### Bismuth-doped crystals: computed maximum gap near the Fermi level, change in volume per atom and substitution energy

Below you will find maximum gap near the Fermi level, change in volume per atom and substitution energy of 10 bismuth-doped crystals. The numbers come from PBEsol calculations run in VASP 6.6.1.

```json
[
  {"crystal": "LaAlO3", "crystal structure": "Imma", "defect": "Bi-doped, cell of 40 atoms", "max. gap near the Fermi level (eV)": 4.00, "change in volume (%)": -0.024, "substitution energy (eV)": 6.32},
  {"crystal": "BAs", "crystal structure": "zinc blende", "defect": "Bi-doped, cell of 54 atoms", "max. gap near the Fermi level (eV)": 1.00, "change in volume (%)": 1.575, "substitution energy (eV)": 2.45},
  {"crystal": "Mg5ZnO6", "crystal structure": "Cmmm", "defect": "Bi-doped, cell of 24 atoms", "max. gap near the Fermi level (eV)": 1.91, "change in volume (%)": 10.301, "substitution energy (eV)": 7.70},
  {"crystal": "ZrSiO4", "crystal structure": "I4_1/amd", "defect": "Bi-doped, cell of 48 atoms", "max. gap near the Fermi level (eV)": 2.52, "change in volume (%)": 3.670, "substitution energy (eV)": 9.00},
  {"crystal": "Al2AsP", "crystal structure": "R3m", "defect": "Bi-doped, cell of 52 atoms", "max. gap near the Fermi level (eV)": 1.09, "change in volume (%)": 1.238, "substitution energy (eV)": 1.64},
  {"crystal": "GeTe", "crystal structure": "R3m", "defect": "Bi-doped, +1% biaxial strain in the (0001) plane, cell of 32 atoms", "max. gap near the Fermi level (eV)": 0.28, "change in volume (%)": -0.760, "substitution energy (eV)": 0.92},
  {"crystal": "Sr2ZrTiO6", "crystal structure": "I4/m", "defect": "Bi-doped, cell of 40 atoms", "max. gap near the Fermi level (eV)": 1.02, "change in volume (%)": 1.560, "substitution energy (eV)": 8.33},
  {"crystal": "Al4SbAs3", "crystal structure": "Pmm2", "defect": "Bi-doped, cell of 32 atoms", "max. gap near the Fermi level (eV)": 0.61, "change in volume (%)": 0.488, "substitution energy (eV)": 0.55},
  {"crystal": "PtS", "crystal structure": "P4_2/mmc", "defect": "Bi-doped, cell of 32 atoms", "max. gap near the Fermi level (eV)": 0.35, "change in volume (%)": 3.213, "substitution energy (eV)": 1.21},
  {"crystal": "Cu2HgBr4", "crystal structure": "I-42m", "defect": "Bi-doped, cell of 35 atoms", "max. gap near the Fermi level (eV)": 0.30, "change in volume (%)": 1.914, "substitution energy (eV)": 0.76}
]
```

Of all the crystals listed, Bi-doped LaAlO3 has the largest maximum gap near the Fermi level (4.00 eV) and Bi-doped GeTe the smallest (0.28 eV). Sorting by substitution energy mostly sorts by maximum gap near the Fermi level as well: crystals with a higher substitution energy generally show a larger maximum gap near the Fermi level.

Bi-doped GeTe and Bi-doped Al4SbAs3 are a case where it does not hold. Bi-doped GeTe has 0.92 eV for substitution energy and Bi-doped Al4SbAs3 has 0.55 eV, yet the maximum gap near the Fermi level of Bi-doped GeTe is smaller, at 0.28 eV against 0.61 eV. For maximum gap near the Fermi level, the mean is 2.36 eV across the 4 crystals that contain oxygen and 0.60 eV across the others.

The defects are neutral, and their energies are for atoms exchanged with the pure elements.